Calculated values only: elastic constant C12, elastic constant C13 and formation energy of 13 crystals that contain magnesium, obtained with SevenNet 0.13.0 at the SevenNet-l3i5 level.

```
crystal              C12 (GPa)  C13 (GPa)  formation energy (eV/atom)
Mg5ZnSe6 (R3)            37.13      30.88                     -1.1534
MgCu2SiO4 (P-3m1)       127.20     122.54                     -1.3883
Mg4Ga2O7 (P6_3/mmc)     128.68      83.22                     -2.3080
MgNi2Si (P6_3/mmc)       99.51      65.40                     -0.4676
Mg2GeSnO6 (R3)          118.23      99.18                     -2.0581
Mg2ZnCdO4 (P4mm)         90.40     116.53                     -1.8559
Mg2ScGa3O8 (R-3m)       110.85      88.68                     -2.3963
Mg2GeSnSe6 (R3)          50.09      35.94                     -0.5468
MgSc2O4 (R3m)           143.95      86.69                     -3.2034
MgAu4Ge (P-6m2)         103.97      85.94                     -0.2106
MgHg4Te4Se (I-4)         27.32      31.29                     -0.3145
Mg2Hf3O8 (P6_3mc)       112.64      71.58                     -3.2096
La2MgSiO6 (R-3)         192.07      95.75                     -3.1338
```

A higher elastic constant C12 tends to come with a lower formation energy in this set. MgAu4Ge and Mg5ZnSe6 go against this: MgAu4Ge has the higher elastic constant C12 (103.97 GPa against 37.13 GPa), yet its formation energy is higher, -0.2106 eV/atom against -1.1534 eV/atom.

Of all entries, MgAu4Ge has the highest formation energy (-0.2106 eV/atom) and Mg2Hf3O8 the lowest (-3.2096 eV/atom). Splitting the table, the 8 crystals that contain oxygen give a mean formation energy of -2.4442 eV/atom, and the remaining ones -0.5386 eV/atom.